# Calculated maximum shift of a host atom, defect formation energy and outward shift of the neighbours for point defects in crystals that contain aluminium

Below are 13 point defects in crystals that contain aluminium. For each, maximum shift of a host atom, defect formation energy and outward shift of the neighbours were computed with SevenNet-l3i5 in SevenNet 0.13.0.

```
crystal      crystal structure                                                       defect  max. shift of a host atom (Å)  defect formation energy (eV)  mean outward shift of neighbours (Å)
Al3Ga5As8                 P3m1            As-on-Ga antisite (site 2 of 5), cell of 48 atoms                          0.057                          1.09                                  0.05
Ga3AlAs4                  P3m1                   As vacancy (site 4 of 4), cell of 31 atoms                          0.058                          2.55                                  0.04
AlF3                      Cmcm                    F vacancy (site 4 of 4), cell of 23 atoms                          0.088                          6.79                                  0.05
Al9Co7                   Pm-3m  Co-on-Al antisite (next to 8 Al and 6 Co), cell of 32 atoms                          0.107                         −2.55                                 −0.03
Sc5Al3N8                 P-6m2            Al-on-Sc antisite (site 3 of 3), cell of 48 atoms                          0.145                          0.56                                 −0.13
InAlN2                    R-3m                                 In vacancy, cell of 27 atoms                          0.146                          2.35                                  0.13
Al3InN4                  Pm-3m                                 Al vacancy, cell of 31 atoms                          0.234                          4.72                                  0.21
AlGa3In4N8                 P-4          N vacancy (next to 1 Ga and 3 In), cell of 31 atoms                          0.283                          2.10                                 −0.07
Al3Ga2Sb4As                R3m                  Ga vacancy (next to 4 Sb), cell of 29 atoms                          0.293                          1.18                                 −0.27
AlGaPN                    P3m1                                  P vacancy, cell of 35 atoms                          0.366                          1.74                                 −0.30
Al6Cu                     C2/m        Al vacancy (next to 10 Al and 2 Cu), cell of 27 atoms                          0.383                          0.27                                 −0.07
AlGa3O6                     Cm                   Ga vacancy (site 1 of 3), cell of 29 atoms                          0.422                          9.09                                  0.20
Al7GaN8                     Cm                   Al vacancy (site 2 of 7), cell of 31 atoms                          0.904                          8.55                                  0.50
```

The defect formation energy of the Ga vacancy in AlGa3O6 is the highest here, at 9.09 eV. That of the Co-on-Al antisite in Al9Co7 is the lowest, at −2.55 eV. Outward shift of the neighbours and defect formation energy go together, as a rule. A larger outward shift of the neighbours mostly comes with a higher defect formation energy.

The Co-on-Al antisite in Al9Co7 breaks the tendency. With −0.03 Å, its outward shift of the neighbours is larger than the −0.30 Å of the P vacancy in AlGaPN. Its defect formation energy of −2.55 eV is lower than the 1.74 eV of the P vacancy in AlGaPN. Here too the tendency fails. The outward shift of the neighbours of the As-on-Ga antisite in Al3Ga5As8 (0.05 Å) is larger than that of the N vacancy in AlGa3In4N8 (−0.07 Å), but the defect formation energy of the As-on-Ga antisite in Al3Ga5As8 (1.09 eV) is lower than that of the N vacancy in AlGa3In4N8 (2.10 eV). Defects are treated as neutral. Atoms are exchanged with the pure elements, and the energies refer to that.